The following table gathers 8 films that contain nickel, together with their mean nearest-neighbour distance and maximum atomic spin moment as calculated at the PBEsol level in VASP.

| crystal | crystal structure | film | mean nearest-neighbour distance (Å) | max. spin moment of an atom (μB) |
|---|---|---|---|---|
| MnFe2Ni3(001) | P2/m | 6.1 Å | 2.44 | 2.83 |
| FeNi(101) | – | 10 Å, Fe at the surface | 2.45 | 2.73 |
| Fe2Ni3Ru(110) | – | 10 Å, Ru at the surface | 2.44 | 2.53 |
| FeNi3B2(110) | Fmm2 | 3.6 Å | 1.94 | 2.46 |
| Co4Ni(100) | C2/m | 7.1 Å | 2.38 | 1.81 |
| CoNiPt(0001) | – | 12 Å, Pt at the surface | 2.43 | 1.77 |
| CoNi2(0001) | – | 12 Å, Co at the surface | 2.42 | 1.74 |
| NiPt(110) | P4/mmm | 3.8 Å | 2.51 | 0.78 |

- Knowing the maximum atomic spin moment of a crystal here tells you little about its mean nearest-neighbour distance, since the two show no clear connection.
- Averaged over the 4 crystals that contain iron, the maximum atomic spin moment comes to 2.64 μB, compared with 1.52 μB for the rest of the table.
- Of all the crystals here, MnFe2Ni3(001) has the largest maximum atomic spin moment (2.83 μB), while NiPt(110) has the smallest (0.78 μB).